# A table of volume per atom, formation energy and density for crystals that contain germanium

Here are the volume per atom, formation energy and density I calculated for 7 crystals that contain germanium, using PBEsol as implemented in the unnamed plane-wave code.

| crystal | volume per atom (Å³) | formation energy (eV/atom) | density (g/cm³) |
|---|---|---|---|
| GeSnO4 (I4_1md) | 10.82 | −1.70 | 6.53 |
| WSiGe (P3_212) | 14.10 | −0.13 | 11.17 |
| Ru2Ge3 (I4/mmm) | 14.29 | −0.10 | 9.76 |
| Ti2Pd3MoGe3 (Amm2) | 15.12 | −0.57 | 8.90 |
| TiMoGe2 (P4mm) | 15.20 | −0.36 | 7.89 |
| Ge15Sn (P3m1) | 23.53 | 0.03 | 5.33 |
| GeBi2Te3Se (Imm2) | 31.73 | −0.08 | 7.12 |

Of all the crystals in the table, GeBi2Te3Se has the largest volume per atom, at 31.73 Å³, while GeSnO4 has the smallest, at 10.82 Å³. The formation energy and the volume per atom broadly go together here, so that a higher formation energy usually comes with a larger volume per atom. WSiGe and Ti2Pd3MoGe3 go against the trend. With a formation energy of −0.13 eV/atom, WSiGe lies above Ti2Pd3MoGe3 at −0.57 eV/atom, while its volume per atom is smaller, at 14.10 Å³ against 15.12 Å³.